# Results table: static permittivity and electronic permittivity of crystals of three elements

For 8 crystals of three elements, the static permittivity and electronic permittivity were calculated in the unnamed plane-wave code at the LDA+U level and are listed below. The column for mean atomic mass follows from each formula and is not an output of the calculations.

| crystal | structure | static relative permittivity | mean atomic mass (u) | electronic relative permittivity |
|---|---|---|---|---|
| LiYO2 | P6_3/mmc | 19.31 | 32.0 | 3.48 |
| SrTiO3 | cubic perovskite | 117.10 | 36.7 | 5.69 |
| Sr2TiO4 | I4/mmm | 37.59 | 41.0 | 4.83 |
| YCuO2 | P6_3/mmc | 9.61 | 46.1 | 4.37 |
| Sr2SnO4 | Cmce | 20.70 | 51.1 | 3.97 |
| YAgO2 | P6_3/mmc | 10.41 | 57.2 | 5.21 |
| YAuO2 | P6_3/mmc | 11.77 | 79.5 | 5.85 |
| MgCdTe2 | Pmc2_1 | 9.27 | 98.0 | 6.93 |

At the top of the static permittivity range sits SrTiO3 with 117.10. At the bottom is MgCdTe2 with 9.27. As a general tendency, a higher static permittivity goes with a lower mean atomic mass in this table. Compare Sr2TiO4 with LiYO2. The static permittivity of Sr2TiO4 is higher (37.59 against 19.31), yet its mean atomic mass (41.0 u) is higher than that of LiYO2 (32.0 u). Another departure from the trend involves YAuO2 and YCuO2. Although the static permittivity of YAuO2 is higher (11.77 versus 9.61), its mean atomic mass of 79.5 u is higher than the value of 46.1 u for YCuO2.